# Table of formation energy and elastic constant C33 for a set of crystals of space group P3m1

For 8 crystals of space group P3m1, the formation energy and elastic constant C33 have been calculated with PBE, using VASP 6.6.1. The results are collected in the table below.

| crystal | formation energy (eV/atom) | C33 (GPa) |
|---|---|---|
| MgZn2Te2Se | −0.6453 | 81 |
| AlIn5P6 | −0.2817 | 123 |
| Al2BSb2As | 0.0446 | 150 |
| Zn3TeSeS | −0.6049 | 105 |
| LuY2Ni3Sb3 | −0.9032 | 159 |
| MgZn2HgO4 | −1.3883 | 196 |
| LaYS3 | −2.0626 | 64 |
| HgSiSbN | 0.3735 | 144 |

Of the crystals in the table, MgZn2HgO4 has the highest elastic constant C33, at 196 GPa, and LaYS3 the lowest, at 64 GPa. For these crystals, formation energy and elastic constant C33 appear to vary independently of each other. Averaged over the 3 crystals that contain antimony, the elastic constant C33 is 151 GPa. For the remaining crystals the mean is 114 GPa.